### Calculated mean nearest-neighbour distance, density, density of states near the Fermi level and formation energy of crystals with the cubic Laves structure that contain cobalt

This table gives mean nearest-neighbour distance, density, density of states near the Fermi level and formation energy for 7 crystals with the cubic Laves structure that contain cobalt. None of these values are measured. They come from PBE calculations carried out in VASP 6.6.1.

```
crystal	mean nearest-neighbour distance (Å)	density (g/cm³)	DOS within 0.2 eV of the Fermi level (states/eV per atom)	formation energy (eV/atom)
Co2Mo	2.4750	9.8	1.6	0.030
NbCo2	2.5119	9.2	1.6	-0.163
TaCo2	2.5126	13.1	1.4	-0.220
LuCo2	2.6449	11.0	1.1	-0.261
ZrCo2	2.5770	8.5	1.3	-0.327
ScCo2	2.5762	6.6	1.1	-0.349
HfCo2	2.5674	12.2	1.3	-0.371
```

The density of states near the Fermi level and the mean nearest-neighbour distance tend to move in opposite directions here: a higher density of states near the Fermi level usually comes with a smaller mean nearest-neighbour distance. The trend does not hold for ZrCo2 and ScCo2. The density of states near the Fermi level is 1.3 states/eV per atom for ZrCo2 and 1.1 states/eV per atom for ScCo2, while the mean nearest-neighbour distance is 2.5770 Å and 2.5762 Å respectively, so the mean nearest-neighbour distance of ZrCo2 is larger. Looking at the mean nearest-neighbour distance column, the largest value is 2.6449 Å for LuCo2 and the smallest is 2.4750 Å for Co2Mo.